The following table covers 18 point defects in crystals that contain gallium. Their outward shift of the neighbours and maximum shift of a host atom are not measured values but results of PBE calculations that I carried out with VASP.

```
crystal      crystal structure                                                       defect  mean outward shift of neighbours (Å)  max. shift of a host atom (Å)
GaP                   wurtzite                           P-on-Ga antisite, cell of 36 atoms                                 0.040                           0.04
CaGa2GeTe               P6_3mc  Ge-on-Ga antisite (next to 1 Ga and 3 Te), cell of 30 atoms                                 0.015                           0.04
Al2GaInN4                   Pm                          Al-on-Ga antisite, cell of 32 atoms                                -0.055                           0.06
Ga5As4P                    R3m             P-on-Ga antisite (site 5 of 5), cell of 30 atoms                                 0.036                           0.06
Ga3InAsP3                 P3m1                          Ga-on-As antisite, cell of 32 atoms                                 0.016                           0.07
YGa2InO6                    R3                           Y-on-In antisite, cell of 40 atoms                                 0.042                           0.07
GaIn2N3                   P3m1                    N vacancy (site 1 of 6), cell of 35 atoms                                -0.071                           0.13
GaIn2Sb2As                  Pm  In-on-As antisite (next to 2 Ga and 2 In), cell of 24 atoms                                 0.101                           0.14
Ga3Sb2As                  Imm2                          Sb-on-As antisite, cell of 30 atoms                                 0.138                           0.14
Ga2In2SbAs3                 Pm           As-on-Ga antisite (next to 4 As), cell of 32 atoms                                 0.119                           0.16
GaInSb2                   P3m1                          Sb-on-In antisite, cell of 36 atoms                                 0.114                           0.17
Ga3In5N8                   P-4                   In vacancy (site 4 of 4), cell of 31 atoms                                 0.169                           0.17
Ga2SbP                   P-4m2                           Ga-on-P antisite, cell of 32 atoms                                 0.062                           0.17
LuGaFeO4                   R3m                          Fe-on-Lu antisite, cell of 28 atoms                                -0.006                           0.18
Ga4InSb5                   R3m            Ga-on-Sb antisite (site 3 of 5), cell of 30 atoms                                -0.164                           0.19
Ga2InBi3                  P3m1            Bi-on-Ga antisite (site 2 of 2), cell of 24 atoms                                 0.265                           0.30
AlGa4InP6                 P3m1                   Ga vacancy (site 1 of 4), cell of 35 atoms                                -0.159                           0.46
Al3Ga2Sb5                   Cm                   Sb vacancy (site 4 of 5), cell of 29 atoms                                -0.294                           0.87
```

The outward shift of the neighbours is largest for the Bi-on-Ga antisite in Ga2InBi3 and smallest for the Sb vacancy in Al3Ga2Sb5, with values of 0.265 Å and -0.294 Å. I find no clear connection between the outward shift of the neighbours and the maximum shift of a host atom of these crystals. Of the crystals in the table, 3 contain aluminium. Their mean outward shift of the neighbours is -0.169 Å, compared with 0.058 Å for the remaining ones.